Computed mean nearest-neighbour distance, elastic constant C13 and elastic constant C11 of crystals that contain zinc

This table holds calculated values, not measured ones: the mean nearest-neighbour distance, elastic constant C13 and elastic constant C11 of 12 crystals that contain zinc, obtained with SevenNet-l3i5 in SevenNet.

| crystal | mean nearest-neighbour distance (Å) | C13 (GPa) | C11 (GPa) |
|---|---|---|---|
| CaZn5O6 (P-4m2) | 2.032 | 107.14 | 186.22 |
| ZnSnO3 (R32) | 2.058 | 95.24 | 241.83 |
| ZnCuSn2O6 (R3) | 2.061 | 92.39 | 235.81 |
| Mg2ZnCdO4 (P4mm) | 2.108 | 116.53 | 256.29 |
| Mg3Zn2O5 (R-3m) | 2.136 | 88.68 | 273.05 |
| Mg8ZnCdO10 (R-3m) | 2.140 | 77.79 | 269.08 |
| MnZnTeO (P3m1) | 2.210 | 33.36 | 72.53 |
| ZnIn2S4 (I-4) | 2.411 | 26.03 | 44.83 |
| Mn2ZnNi4Si (R-3m) | 2.420 | 92.27 | 239.01 |
| LaMnZn2 (P4/mmm) | 2.776 | 54.72 | 59.13 |
| MgZnCd2Te4 (P3m1) | 2.789 | 23.62 | 51.95 |
| Zr2TiZn (R-3m) | 2.949 | 80.81 | 123.12 |

A larger mean nearest-neighbour distance usually goes with a lower elastic constant C13 here. Zr2TiZn and ZnIn2S4 go against this: with 2.949 Å against 2.411 Å, Zr2TiZn has the larger mean nearest-neighbour distance, while its elastic constant C13 (80.81 GPa) is higher than that of ZnIn2S4 (26.03 GPa). A further exception is Mn2ZnNi4Si. Its mean nearest-neighbour distance is larger than that of Mg8ZnCdO10 (2.420 Å against 2.140 Å), yet its elastic constant C13 is higher (92.27 GPa against 77.79 GPa). In mean nearest-neighbour distance, ZnIn2S4 and Mn2ZnNi4Si are nearly twins (2.411 Å and 2.420 Å). In elastic constant C13 they are not, with 26.03 GPa for ZnIn2S4 and 92.27 GPa for Mn2ZnNi4Si.